Entries: 8 crystals of two elements. Columns: volume per atom and isotopically pure lattice thermal conductivity at 300 K, as calculated with r2SCAN+rVV10 in VASP.

```
crystal	structure	volume per atom (Å³)	lattice thermal conductivity at 300 K, single isotopes (W/(m K))
BN	zinc blende	5.88	1906.40
BN	wurtzite	5.90	1296.32
BN	P6_3/mmc	8.85	300.26
BS	R-3m	13.67	162.35
GaS	R-3m	21.59	24.30
AlS	R-3m	21.82	30.95
MoTe2	P6_3/mmc	25.79	19.85
InS	R-3m	26.44	10.68
```

The isotopically pure lattice thermal conductivity at 300 K spans 10.68 W/(m K) (InS) to 1906.40 W/(m K) (BN (zinc blende)). Where the volume per atom is larger, the isotopically pure lattice thermal conductivity at 300 K is lower in most cases. Not every pair follows this. For AlS the volume per atom is 21.82 Å³, for GaS it is 21.59 Å³, yet the isotopically pure lattice thermal conductivity at 300 K of AlS, at 30.95 W/(m K), is higher than the 24.30 W/(m K) of GaS.